# Fermi velocity and volume per atom of crystals that contain palladium

We calculate the Fermi velocity and volume per atom of 7 crystals that contain palladium with RPBE, using SIESTA, and collect the results in the table below. Unlike the other values, the mean atomic mass follows directly from the formula.

```
crystal   structure  mean Fermi velocity (×10⁵ m/s)  mean atomic mass (u)  volume per atom (Å³)
Hf2Pd        I4/mmm                             4.1                154.47                20.050
Li2InPd       F-43m                             8.6                 58.78                17.302
InCuPd         P3m1                             8.6                 94.93                17.038
Pd2Si        I4/mmm                             7.0                 80.31                16.089
PdPt3    Cu3Au type                             3.0                172.91                15.770
Fe2CoPd      P4/mmm                             3.7                 69.26                13.127
Co3Pd          Cmmm                             2.7                 70.80                12.505
```

Crystals with a higher Fermi velocity mostly have a larger volume per atom as well. The tendency does not hold for InCuPd and Hf2Pd. With 8.6 ×10⁵ m/s against 4.1 ×10⁵ m/s, InCuPd has the higher Fermi velocity, yet its volume per atom (17.038 Å³) is smaller than that of Hf2Pd (20.050 Å³). Of all crystals in the table, Hf2Pd has the largest volume per atom (20.050 Å³) and Co3Pd the smallest (12.505 Å³).